We calculated the volume per atom and density of states near the Fermi level of 9 crystals that contain cobalt with LDA, using Quantum ESPRESSO, and collected the results in the table below. The mean atomic mass in the table comes straight from the formula, not from the calculations.

| crystal | structure | volume per atom (Å³) | DOS within 0.2 eV of the Fermi level (states/eV per atom) | mean atomic mass (u) |
|---|---|---|---|---|
| CoNiIrSi6 | I4mm | 13.3 | 0.3 | 53.2 |
| InCoTeSe | P3m1 | 21.1 | 0.4 | 95.1 |
| CoPtSi | P6_3/mmc | 11.9 | 0.5 | 94.0 |
| TaAlCoRu | P4mm | 13.3 | 0.6 | 92.0 |
| CoPdSi | P6_3/mmc | 11.8 | 0.6 | 64.5 |
| Co2NiSi3 | P4/mmm | 10.3 | 0.7 | 43.5 |
| CoGe2 | Cmmm | 13.9 | 0.7 | 68.1 |
| ZrCo2 | cubic Laves | 12.7 | 1.2 | 69.7 |
| VCo2Si | Heusler | 10.6 | 1.2 | 49.2 |

The volume per atom is largest for InCoTeSe (21.1 Å³) and smallest for Co2NiSi3 (10.3 Å³). Crystals with a higher mean atomic mass tend to have a larger volume per atom as well, though not in every case. One exception is CoPtSi compared with CoGe2: CoPtSi has the higher mean atomic mass of the two (94.0 u against 68.1 u), yet its volume per atom is smaller (11.9 Å³ against 13.9 Å³).

With LDA, the calculated volumes are usually a bit smaller than measured, and the densities correspondingly a bit higher.